**Computed mean nearest-neighbour distance, formation energy and band gap for crystals that contain cadmium**

For 14 crystals that contain cadmium we calculated the mean nearest-neighbour distance, formation energy and band gap with PBE, using VASP. The results are collected in the table below.

```
crystal              structure  mean nearest-neighbour distance (Å)  formation energy (eV/atom)  band gap (eV)
CaCdGeSe3                  P-6                                2.709                       -0.65          0.000
Ca2ZnCdS4               P4/mmm                                2.772                       -1.25          0.000
CdHgSbCl                  P3m1                                2.740                       -0.25          0.000
SrCrCdBiSe6              F-43m                                2.721                       -0.23          0.000
Ti2CdHg                Heusler                                2.906                        0.05          0.000
Zn3Cd2TeS4                 R3m                                2.448                       -0.60          0.000
Cd4Ag3AuSb4              P-43m                                2.890                       -0.02          0.000
Zn2Cd4TeS5                P3m1                                2.488                       -0.62          0.260
Mg2Cd3Hg3Te8              P222                                2.841                       -0.44          0.387
Mg3Zn2Cd3O8               Pmm2                                2.150                       -1.67          0.827
ZnAl2In2CdO8              Imm2                                2.004                       -1.95          1.638
CdPb2Cl6                I4/mmm                                2.753                       -0.98          2.035
HfCdO3                     R32                                2.123                       -2.50          2.276
RbCdF3        cubic perovskite                                2.438                       -2.44          3.128
```

In most rows, a higher formation energy is paired with a smaller band gap. Treat this as a tendency, not a rule. When Mg2Cd3Hg3Te8 and Ca2ZnCdS4 are compared, the tendency is reversed: Mg2Cd3Hg3Te8 has the higher formation energy, -0.44 eV/atom against -1.25 eV/atom, yet its band gap is larger, 0.387 eV against 0.000 eV. The 3 crystals that contain oxygen have a mean formation energy of -2.04 eV/atom. The others average -0.68 eV/atom.